**Calculated work function, maximum atomic spin moment and density of states near the Fermi level for a set of films with (0001) faces**

The table below gives the work function, maximum atomic spin moment and density of states near the Fermi level of 9 films with (0001) faces, all calculated with PBE in VASP 6.6.1. Before these calculations, the structures were relaxed with PBEsol, a different method.

```
crystal       crystal structure                     film  work function (eV)  max. spin moment of an atom (μB)  DOS within 0.2 eV of the Fermi level (states/eV per atom)
NiPt2(0001)           CdI2 type                   12.9 Å                5.35                               0.9                                                        1.4
Co(0001)               P6_3/mmc                    4.0 Å                5.02                               1.7                                                        0.8
Co3Pd2(0001)                  –  10 Å, Pd at the surface                4.98                               1.8                                                        1.1
Co3Cu2(0001)                  –  10 Å, Cu at the surface                4.96                               1.6                                                        0.8
Fe3Sn(0001)            P6_3/mmc                    6.4 Å                4.57                               2.3                                                        0.6
Mn3Sn(0001)            P6_3/mmc                    4.2 Å                4.40                               2.7                                                        1.3
VSi2(0001)               P6_222                   10.6 Å                4.10                               1.0                                                        0.6
Fe3Ni2(0001)               R-3m                    8.1 Å                3.82                               3.0                                                        1.3
Fe2O3(0001)                R-3c                    8.8 Å                3.76                               3.4                                                        0.8
```

Crystals with a larger work function mostly have a smaller maximum atomic spin moment, though not without exceptions. Co3Pd2(0001) and VSi2(0001) go against this. The work function of Co3Pd2(0001) is larger (4.98 eV against 4.10 eV), but its maximum atomic spin moment is larger (1.8 μB against 1.0 μB).

Averaged over the 3 crystals that contain iron, the maximum atomic spin moment is 2.9 μB, against 1.6 μB for the rest. Of the crystals in the table, Fe2O3(0001) has the largest maximum atomic spin moment, 3.4 μB, and NiPt2(0001) the smallest maximum atomic spin moment, 0.9 μB.